Calculated volume per atom and density of crystals of the CsCl type

This table contains 8 crystals of the CsCl type. Their volume per atom and density were not taken from experiment but calculated with LAK in VASP. No calculation is required for the mean atomic mass, which is fixed by the formula.

| crystal | volume per atom (Å³) | density (g/cm³) | mean atomic mass (u) |
|---|---|---|---|
| AuW | 16.99 | 18.610 | 190 |
| CsI | 49.37 | 4.369 | 130 |
| ScIr | 17.09 | 11.519 | 119 |
| AlOs | 13.62 | 13.242 | 109 |
| CsBr | 40.46 | 4.367 | 106 |
| CsCl | 35.33 | 3.956 | 84 |
| NaIn | 27.36 | 4.183 | 69 |
| MgAg | 19.07 | 5.756 | 66 |

The density and the volume per atom largely run in opposite directions: the larger the volume per atom, the lower the density in most cases. One deviation is found for CsI and CsCl. The volume per atom is 49.37 Å³ for CsI and 35.33 Å³ for CsCl, while the density is 4.369 g/cm³ and 3.956 g/cm³, so the density of CsI is higher despite its larger volume per atom. The higher density of CsI compared with CsCl is explained by its mean atomic mass, 130 u against 84 u, which outweighs its larger volume per atom. The largest volume per atom in the table is found for CsI (49.37 Å³), the smallest for AlOs (13.62 Å³).